Using SevenNet 0.13.0 with SevenNet-l3i5, the elastic constant C44, mean nearest-neighbour distance and elastic constant C13 were calculated for 8 crystals that contain oxygen. The table below shows what came out. Unlike the other columns, the mean atomic mass needs no calculation of this kind. We can work it out from the formula alone.

| crystal | C44 (GPa) | mean atomic mass (u) | mean nearest-neighbour distance (Å) | C13 (GPa) |
|---|---|---|---|---|
| CaHfSO2 (P4/mmm) | 35 | 56.5 | 2.3179 | 36.17 |
| CaZnCd2O4 (P3m1) | 17 | 49.3 | 2.1446 | 77.87 |
| LaScTaNbO8 (I-4) | 14 | 48.8 | 1.9749 | 83.88 |
| Zn2WGeO6 (R3) | 25 | 48.3 | 1.9362 | 70.80 |
| Al2CuAuO4 (P-6m2) | 32 | 47.3 | 1.9379 | 95.70 |
| MgCdSn2O6 (R3) | 43 | 47.0 | 2.0946 | 75.26 |
| ZnCuO2 (I4_1/amd) | 66 | 40.2 | 2.1302 | 163.37 |
| Sc2GaInO6 (P-6m2) | 75 | 37.0 | 2.0548 | 114.58 |

Among these crystals, the elastic constant C44 is highest for Sc2GaInO6, where it reaches 75 GPa. It is lowest for LaScTaNbO8, at 14 GPa. Comparing any two crystals in the table, the one with the higher mean atomic mass will usually have the lower elastic constant C44. This is a general pattern rather than a rule without exceptions. CaHfSO2 does not follow this pattern. Its mean atomic mass of 56.5 u is higher than the 48.8 u of LaScTaNbO8, yet its elastic constant C44, 35 GPa, is higher than that of LaScTaNbO8 (14 GPa).